# Minimum direct gaps in crystals that contain oxygen

For 8 crystals that contain oxygen, minimum direct gaps were calculated with PBE, using Quantum ESPRESSO 7.5. The table gives the results. These calculations used structures already relaxed with PBEsol. Mean atomic masses come from the formulas, not from the calculations.

```
crystal,structure,mean atomic mass (u),minimum direct gap (eV)
Li8TiO6,P6_3cm,13,4.3
CO2,Ima2,15,7.2
ScGaO3,R3c,33,4.0
Zr4GeO10,I4/mmm,40,0.6
AlIn3O6,R3,47,1.9
Sr2TaAlO6,P4/mmm,48,1.8
HfTiO4,Pmmm,48,2.0
Cu3AgO2,R-3m,55,0.8
```

As a rule, where the mean atomic mass is higher, the minimum direct gap is smaller. HfTiO4 and Zr4GeO10 go against this. HfTiO4 has the higher mean atomic mass (48 u against 40 u), yet its minimum direct gap is larger: 2.0 eV against 0.6 eV. Of all entries, CO2 shows the largest minimum direct gap (7.2 eV) and Zr4GeO10 the smallest (0.6 eV).